This entry collects density of states near the Fermi level and work function of 8 films that contain zinc, each obtained with WC in GPAW 26.7.0. The crystal structures were relaxed beforehand with PBEsol.

<table>
<tr><th>crystal</th><th>crystal structure</th><th>film</th><th>DOS within 0.2 eV of the Fermi level (states/eV per atom)</th><th>work function (eV)</th></tr>
<tr><td>NaZnSb(100)</td><td>–</td><td>11 Å, Na at the surface</td><td>0.077</td><td>3.541</td></tr>
<tr><td>Na3Zn5In2Sb5(100)</td><td>–</td><td>11 Å, In at the surface</td><td>0.221</td><td>4.342</td></tr>
<tr><td>Zn2Hg3(101)</td><td>–</td><td>12 Å, Zn at the surface</td><td>0.270</td><td>4.402</td></tr>
<tr><td>Zn3Ga3Au2Hg(10-10)</td><td>–</td><td>12 Å, Hg at the surface</td><td>0.353</td><td>4.463</td></tr>
<tr><td>ZnGaAu(10-10)</td><td>–</td><td>12 Å, Au at the surface</td><td>0.365</td><td>4.665</td></tr>
<tr><td>Zn2AgAu(110)</td><td>Heusler</td><td>4.4 Å</td><td>0.507</td><td>4.531</td></tr>
<tr><td>MnZn(110)</td><td>CsCl type</td><td>6.2 Å</td><td>0.873</td><td>4.742</td></tr>
<tr><td>VZn3(111)</td><td>Cu3Au type</td><td>8.7 Å</td><td>1.048</td><td>4.403</td></tr>
</table>

The work function tends to follow the density of states near the Fermi level: a higher density of states near the Fermi level usually comes with a larger work function. The tendency does not hold for VZn3(111) and ZnGaAu(10-10). With a higher density of states near the Fermi level (1.048 states/eV per atom against 0.365 states/eV per atom), VZn3(111) still has a smaller work function (4.403 eV against 4.665 eV). The work function of MnZn(110), 4.742 eV, is the largest work function listed, while that of NaZnSb(100), 3.541 eV, is the smallest work function.